## Volume per atom, band gap, formation energy and effective electron mass of crystals that contain oxygen

The table below lists the volume per atom, band gap, formation energy and effective electron mass of 10 crystals that contain oxygen, calculated with PBEsol in VASP 6.6.1.

| crystal | volume per atom (Å³) | band gap (eV) | formation energy (eV/atom) | electron mass (mₑ) |
|---|---|---|---|---|
| ZnCdGePbO6 (R3) | 11.9 | 0.5 | -1.31 | 0.14 |
| SiSn3O8 (C2/m) | 11.0 | 1.3 | -1.97 | 0.22 |
| HfSi2Ge2Sn3O16 (Pmm2) | 10.4 | 1.7 | -2.17 | 0.27 |
| CsRb7O4 (R3m) | 30.6 | 0.5 | -0.99 | 0.34 |
| K2TaSbO6 (Fm-3m) | 12.6 | 2.5 | -2.22 | 0.36 |
| RbLaPdO3 (Imm2) | 15.6 | 0.9 | -1.92 | 0.48 |
| NaTiAgO3 (C2/c) | 13.2 | 0.9 | -1.93 | 0.52 |
| NaZr2BiO6 (P4mm) | 14.2 | 2.8 | -2.64 | 0.86 |
| LiAgCO3 (P2_1/c) | 11.8 | 1.9 | -1.35 | 1.07 |
| La3LuO6 (Cm) | 15.1 | 3.8 | -3.51 | 1.37 |

Of all entries, La3LuO6 has the largest effective electron mass (1.37 mₑ) and ZnCdGePbO6 the smallest (0.14 mₑ). A larger effective electron mass mostly goes with a larger band gap in this table. Compare RbLaPdO3 and HfSi2Ge2Sn3O16: the effective electron mass is 0.48 mₑ for RbLaPdO3 and 0.27 mₑ for HfSi2Ge2Sn3O16, so RbLaPdO3 has the larger effective electron mass. Its band gap, however, is smaller: 0.9 eV against 1.7 eV.

Calculations of this kind do not show whether all of these crystals can be made. Some of them exist only on paper.